I ran PBE+D3(BJ) calculations in the unnamed code for 14 crystals of space group P-3m1, and the table gives the maximum zone-centre phonon frequency without LO shift and minimum optical phonon frequency that came out of them.

| crystal | max. phonon at Γ, no LO shift (cm⁻¹) | min. optical phonon at Γ (cm⁻¹) |
|---|---|---|
| Bi3Te2Se | 153 | 19.5 |
| PtSb2 | 153 | 113.5 |
| PtAs2 | 182 | 130.3 |
| Bi3Te2S | 208 | 18.7 |
| Bi3Te2O | 284 | 19.6 |
| In2SeS2 | 291 | −125.5 |
| W2TeSe3 | 300 | 17.1 |
| Ga2SeS | 335 | 20.4 |
| Pt2SnS6 | 352 | 30.4 |
| Re2Se3S | 358 | 16.9 |
| Nb2SnS6 | 386 | 29.6 |
| V2Se3S | 392 | 17.4 |
| TaWS4 | 420 | 16.2 |
| NiO2 | 635 | 483.3 |

There is no clear tendency linking the minimum optical phonon frequencies and the maximum zone-centre phonon frequencies without LO shift of these crystals. Where you see a negative phonon frequency in the table, read it as an imaginary frequency. It shows that the structure is not stable in this form.